The table collects calculated density of states near the Fermi level and mean nearest-neighbour distance for 6 crystals that contain oxygen. The method was r2SCAN+rVV10, and the unnamed program.

| crystal | structure | DOS within 0.2 eV of the Fermi level (states/eV per atom) | mean nearest-neighbour distance (Å) |
|---|---|---|---|
| IrO2 | rutile | 0.5 | 1.953 |
| V4C3O | Cmmm | 0.5 | 2.025 |
| Sr2TiFeO6 | P4/mmm | 0.1 | 2.067 |
| ScTi2BiO6 | R3 | 0.3 | 2.047 |
| LiOsO3 | R-3c | 0.5 | 1.899 |
| CdGeCO | P3m1 | 0.6 | 2.011 |

The density of states near the Fermi level ranges from 0.1 states/eV per atom for Sr2TiFeO6 to 0.6 states/eV per atom for CdGeCO. There is a tendency for density of states near the Fermi level and mean nearest-neighbour distance to run in opposite directions: a higher density of states near the Fermi level generally comes with a smaller mean nearest-neighbour distance. Not every pair fits, however. For CdGeCO and LiOsO3 the density of states near the Fermi level is 0.6 states/eV per atom and 0.5 states/eV per atom, and the mean nearest-neighbour distance is 2.011 Å and 1.899 Å, so the higher density of states near the Fermi level here goes with the larger mean nearest-neighbour distance.